**Point defects in crystals that contain barium compared by change in volume per atom and distance to the site's neighbours**

The change in volume per atom and distance to the site's neighbours listed here for 14 point defects in crystals that contain barium are calculated values (PET-MAD-S 1.6, UPET).

```json
[
  {"crystal": "BaTiO3", "crystal structure": "Amm2", "defect": "16.7% Ni, +1% biaxial strain in the (001) plane", "change in volume (%)": -0.969, "mean distance to neighbours (Å)": 1.97},
  {"crystal": "BaIrGe", "crystal structure": "P4/nmm", "defect": "Si-doped, cell of 48 atoms", "change in volume (%)": -0.232, "mean distance to neighbours (Å)": 2.38},
  {"crystal": "BaAgAs", "crystal structure": "P6_3/mmc", "defect": "Zn-doped, cell of 24 atoms", "change in volume (%)": -0.210, "mean distance to neighbours (Å)": 2.55},
  {"crystal": "Ba2PbO4", "crystal structure": "I4/mmm", "defect": "5% Cl", "change in volume (%)": 4.611, "mean distance to neighbours (Å)": 2.59},
  {"crystal": "Ba3SrSi8", "crystal structure": "C2/m", "defect": "In-doped, cell of 36 atoms", "change in volume (%)": 1.731, "mean distance to neighbours (Å)": 2.60},
  {"crystal": "BaNaLi4Si2", "crystal structure": "Pmm2", "defect": "12.5% Ga", "change in volume (%)": -0.727, "mean distance to neighbours (Å)": 2.61},
  {"crystal": "Ba3Zn2Au2P4", "crystal structure": "P-3m1", "defect": "Hg-doped, cell of 44 atoms", "change in volume (%)": 0.732, "mean distance to neighbours (Å)": 2.68},
  {"crystal": "Ba2Ag2CS", "crystal structure": "P-6m2", "defect": "P-doped, cell of 24 atoms", "change in volume (%)": 2.822, "mean distance to neighbours (Å)": 2.88},
  {"crystal": "Ba2ZrHfO6", "crystal structure": "P4/mmm", "defect": "Cd-doped, cell of 40 atoms", "change in volume (%)": -0.277, "mean distance to neighbours (Å)": 2.90},
  {"crystal": "BaCdSbF", "crystal structure": "P4/nmm", "defect": "12.5% Te", "change in volume (%)": 0.695, "mean distance to neighbours (Å)": 3.06},
  {"crystal": "BaSi2", "crystal structure": "CdI2 type", "defect": "La-doped, cell of 27 atoms", "change in volume (%)": -2.490, "mean distance to neighbours (Å)": 3.23},
  {"crystal": "K3BaSe2Cl", "crystal structure": "P4/mmm", "defect": "Te-doped, cell of 28 atoms", "change in volume (%)": 2.095, "mean distance to neighbours (Å)": 3.34},
  {"crystal": "BaPd2As2", "crystal structure": "I4/mmm", "defect": "Y-doped, cell of 25 atoms", "change in volume (%)": -2.424, "mean distance to neighbours (Å)": 3.39},
  {"crystal": "BaZn2", "crystal structure": "Imma", "defect": "K-doped, cell of 24 atoms", "change in volume (%)": -0.312, "mean distance to neighbours (Å)": 3.82}
]
```

The largest change in volume per atom belongs to Ba2PbO4 with 5% Cl, at 4.611 %, and the smallest change in volume per atom to La-doped BaSi2, at -2.490 %. Here the change in volume per atom gives no clear indication of the distance to the site's neighbours.